### Calculated longitudinal speed of sound, shear modulus and elastic constant C12 of crystals that contain scandium

Each of the 13 crystals that contain scandium in the table has its longitudinal speed of sound, shear modulus and elastic constant C12 from a calculation with PBEsol, run in Quantum ESPRESSO.

| crystal | structure | longitudinal speed of sound (km/s) | shear modulus (GPa) | C12 (GPa) |
|---|---|---|---|---|
| ScAlIn2N4 | R3m | 7.4 | 118.6 | 132.8 |
| ScAl3O6 | R3 | 9.8 | 119.7 | 172.5 |
| ScOs2 | P6_3/mmc | 4.9 | 69.2 | 206.4 |
| Sc3TlC | Pm-3m | 5.9 | 88.4 | 42.2 |
| ScAlPd2 | Heusler | 5.2 | 43.2 | 128.9 |
| YSc2InN4 | P4mm | 7.6 | 119.6 | 79.0 |
| Sc2InN3 | I-4m2 | 6.6 | 45.2 | 81.2 |
| Sc3AlPb | Pm-3m | 4.4 | 31.3 | 2.5 |
| ScGaN2 | P3m1 | 7.1 | 58.2 | 121.0 |
| ScZn | CsCl type | 5.4 | 48.2 | 68.6 |
| ScRhS | half-Heusler | 5.5 | 36.3 | 118.0 |
| Sc2ZnO4 | R3m | 7.5 | 57.5 | 162.4 |
| YSc4N5 | I4/m | 9.2 | 152.7 | 99.4 |

Crystals with a higher shear modulus mostly have a higher longitudinal speed of sound as well. The tendency does not hold for ScOs2 and Sc2InN3. The shear modulus of ScOs2 is higher (69.2 GPa against 45.2 GPa), but its longitudinal speed of sound is lower (4.9 km/s against 6.6 km/s). The trend also fails for Sc3TlC relative to Sc2ZnO4. Although its shear modulus is higher (88.4 GPa versus 57.5 GPa), Sc3TlC has a longitudinal speed of sound of 5.9 km/s, which is lower than the 7.5 km/s of Sc2ZnO4. The 5 crystals that contain nitrogen have a mean shear modulus of 98.9 GPa, the others one of 61.7 GPa. The shear modulus ranges from 31.3 GPa for Sc3AlPb to 152.7 GPa for YSc4N5.